**Films that contain iodine, band gap and electron affinity**

Below are band gap and electron affinity for 11 films that contain iodine. The values were computed with SCAN, using VASP. All crystal structures come from a prior relaxation with PBEsol.

\begin{tabular}{lrrrr}
\hline
crystal & crystal structure & film & band gap (eV) & electron affinity (eV) \\
\hline
KIO3(100) & P2\_1/m & 8.3 Å & 3.8 & 2.742 \\
KI(001) & rock salt & 10.5 Å & 4.7 & 1.236 \\
InI(001) & Cmcm & 14.1 Å & 1.9 & 3.486 \\
Na4H2ICl(11-20) & – & 7 Å, I at the surface & 3.9 & 1.664 \\
Cs2ZrI6(111) & Fm-3m & 6.7 Å & 2.3 & 3.641 \\
LiIO3(10-10) & P6\_3 & 18.7 Å & 3.8 & 2.917 \\
CsI3(010) & Pnma & 17.0 Å & 2.1 & 3.782 \\
Cd2P3I(001) & C2/c & 3.7 Å & 1.6 & 3.469 \\
CsI(110) & rock salt & 5.4 Å & 4.5 & 1.117 \\
Mg2AsI(11-20) & P3m1 & 6.2 Å & 1.2 & 3.797 \\
Mg3H2I2Cl2(100) & – & 7 Å, I at the surface & 2.9 & 3.034 \\
\hline
\end{tabular}

The table shows a tendency toward a smaller band gap in crystals with a larger electron affinity. The tendency does not hold for Cs2ZrI6(111) and Cd2P3I(001). Although the electron affinity of Cs2ZrI6(111) (3.641 eV) is larger than that of Cd2P3I(001) (3.469 eV), its band gap (2.3 eV) is larger than that of Cd2P3I(001) (1.6 eV). KI(001) has the largest band gap in the table (4.7 eV), Mg2AsI(11-20) the smallest (1.2 eV).